# Table of surface energy, electron affinity and minimum direct gap for films with (11-20) faces

The table lists 15 films with (11-20) faces. For each, it gives the surface energy, electron affinity and minimum direct gap. The values were calculated with AM05 in SIESTA.

```
crystal,crystal structure,film,surface energy (J/m²),electron affinity (eV),minimum direct gap (eV)
CsClO3(11-20),R3m,12.7 Å,0.136,1.27,4.910
LaLuO3(11-20),P3m1,3.7 Å,1.029,0.90,3.466
AlN(11-20),wurtzite,7.8 Å,2.522,2.84,2.887
MgZnSe2(11-20),P3m1,8.2 Å,0.359,3.55,2.557
KYS2(11-20),R-3m,8.1 Å,0.668,1.95,2.448
Zn3Cd2S5(11-20),R3m,7.8 Å,0.379,3.75,2.436
NaBiSeS(11-20),R3m,4.1 Å,0.304,2.48,2.391
ZnHgS2(11-20),R3m,4.0 Å,0.286,3.41,2.315
ZnTe(11-20),wurtzite,10.7 Å,0.269,3.06,2.149
SrMgTeSe(11-20),R3m,6.5 Å,0.562,2.00,2.053
Ca2SbBr(11-20),P-6m2,7.9 Å,0.320,2.09,1.609
TiHgN2(11-20),P3m1,5.1 Å,1.246,2.74,1.583
HgCdTe2(11-20),P3m1,9.2 Å,0.191,3.68,1.465
GaIn2Sb3(11-20),P3m1,9.0 Å,0.403,3.67,0.898
SbAs(11-20),R3m,6.1 Å,0.503,4.34,0.495
```

In these crystals, the surface energy did not follow the electron affinity in any clear way. AlN(11-20) had the highest surface energy in the table, 2.522 J/m². CsClO3(11-20) had the lowest, 0.136 J/m².